# Table of distance to the site's neighbours and change in volume per atom for point defects in crystals that contain silver

For 11 point defects in crystals that contain silver, the distance to the site's neighbours and change in volume per atom below were calculated with GFN1-xTB in tblite.

<table>
<tr><th>crystal</th><th>crystal structure</th><th>defect</th><th>mean distance to neighbours (Å)</th><th>change in volume (%)</th></tr>
<tr><td>Ag</td><td>hcp</td><td>6.25% In</td><td>2.99</td><td>−2.848</td></tr>
<tr><td>CuAgHgI4</td><td>P222</td><td>Sb-doped, cell of 28 atoms</td><td>2.92</td><td>1.427</td></tr>
<tr><td>Ag3Br2Cl</td><td>P-3m1</td><td>Zn-doped, cell of 24 atoms</td><td>2.90</td><td>0.433</td></tr>
<tr><td>AgI</td><td>I4/mmm</td><td>Te-doped, −0.8% biaxial strain in the (001) plane, cell of 32 atoms</td><td>2.83</td><td>0.303</td></tr>
<tr><td>Ag4Br3Cl</td><td>Pm-3m</td><td>Li-doped, cell of 32 atoms</td><td>2.76</td><td>−1.381</td></tr>
<tr><td>ZnAg2I4</td><td>Pmn2_1</td><td>Li-doped, cell of 28 atoms</td><td>2.72</td><td>−2.229</td></tr>
<tr><td>AgBr</td><td>wurtzite</td><td>Cl-doped, cell of 48 atoms</td><td>2.64</td><td>−0.525</td></tr>
<tr><td>MgAg6Cl8</td><td>Fm-3m</td><td>S-doped, cell of 30 atoms</td><td>2.61</td><td>−1.245</td></tr>
<tr><td>AgCl</td><td>R-3m</td><td>6.25% S, −3% biaxial strain in the (111) plane</td><td>2.60</td><td>−0.482</td></tr>
<tr><td>Cu5AgI6</td><td>Pm</td><td>8.33% Te</td><td>2.58</td><td>−1.425</td></tr>
<tr><td>CuAg3Cl4</td><td>P-43m</td><td>Zn-doped, cell of 32 atoms</td><td>2.30</td><td>0.470</td></tr>
</table>

Knowing the distance to the site's neighbours of a crystal in this table says little about its change in volume per atom. The largest distance to the site's neighbours belongs to Ag with 6.25% In, the smallest to Zn-doped CuAg3Cl4.